Calculated band gaps for crystals that contain germanium

Calculated with GLLB-SC in GPAW: band gaps of 9 crystals that contain germanium. All crystals were relaxed with PBEsol first. Mean atomic mass is a property of the formula, not a result of these runs.

| crystal | structure | band gap (eV) | mean atomic mass (u) |
|---|---|---|---|
| GeSiC2 | Cm | 3.87 | 31 |
| Zr2SiGeO8 | I-4 | 7.17 | 34 |
| Zr2SiGeO8 | P-4m2 | 8.78 | 34 |
| GeO2 | C222_1 | 6.42 | 35 |
| GeSnO4 | I4_1md | 3.00 | 43 |
| GeSn2N4 | P2_1/m | 1.76 | 52 |
| SiGe5 | Imm2 | 0.64 | 65 |
| MgGeSe3 | R3c | 0.50 | 67 |
| Hf2GeN4 | P2_1/m | 3.07 | 69 |

Sorting by band gap brings out an inverse trend. A larger band gap generally means a lower mean atomic mass. Against the trend, Hf2GeN4 has a larger band gap than GeSn2N4, 3.07 eV against 1.76 eV, and a mean atomic mass that is higher, 69 u against 52 u. 8.78 eV for Zr2SiGeO8 (P-4m2) is the largest band gap listed. The smallest is 0.50 eV, for MgGeSe3.